For 7 crystals that contain oxygen, the table gives the formation energy, band gap and mean nearest-neighbour distance as calculated with PW91 in SIESTA.

```
crystal   structure  formation energy (eV/atom)  band gap (eV)  mean nearest-neighbour distance (Å)
Ta2NbWO8       P2/m                      -2.475           0.00                                 2.02
IrRuW2O8       Cmm2                      -1.655           0.00                                 1.96
Cr2MoO9        Cmmm                      -1.657           0.00                                 1.82
AlCuO2         R-3m                      -2.113           1.81                                 1.89
LiMnPO4        Fdd2                      -2.178           2.17                                 1.72
GeCO4            Cc                      -1.142           3.08                                 1.54
Si3SnO8          C2                      -2.356           3.09                                 1.68
```

The band gap and the mean nearest-neighbour distance tend to move in opposite directions across the table. The tendency does not hold for AlCuO2 and Cr2MoO9: the band gap of AlCuO2 is larger (1.81 eV against 0.00 eV), but its mean nearest-neighbour distance, 1.89 Å, is larger than that of Cr2MoO9, 1.82 Å. Calculations of this kind do not show whether all of these crystals can be made, and some exist only on paper.